The 7 crystals that contain tin in the table below were treated with MACE-MPA-0 in MACE 0.3.16, and their calculated Poisson's ratio and formation energy are listed.

```
crystal      structure  Poisson's ratio  formation energy (eV/atom)
Nb15Sn           Pm-3m           0.4313                      -0.037
CuAuSn2          P-3m1           0.3694                      -0.104
SiSn              Imm2           0.3529                       0.210
Ge3SnTe2Se2       C2/m           0.2780                      -0.189
SrSn2Pb         P4/mmm           0.2761                      -0.374
SnPb5Te6          C2/m           0.2733                      -0.411
Ba2TaSnO6       P4/mmm           0.2099                      -2.700
```

The formation energy and the Poisson's ratio broadly increase together across the table. SiSn and Nb15Sn depart from this pattern: with 0.210 eV/atom against -0.037 eV/atom, SiSn has the higher formation energy, yet its Poisson's ratio of 0.3529 is lower than the 0.4313 found for Nb15Sn. Nb15Sn shows the highest Poisson's ratio (0.4313) and Ba2TaSnO6 the lowest (0.2099).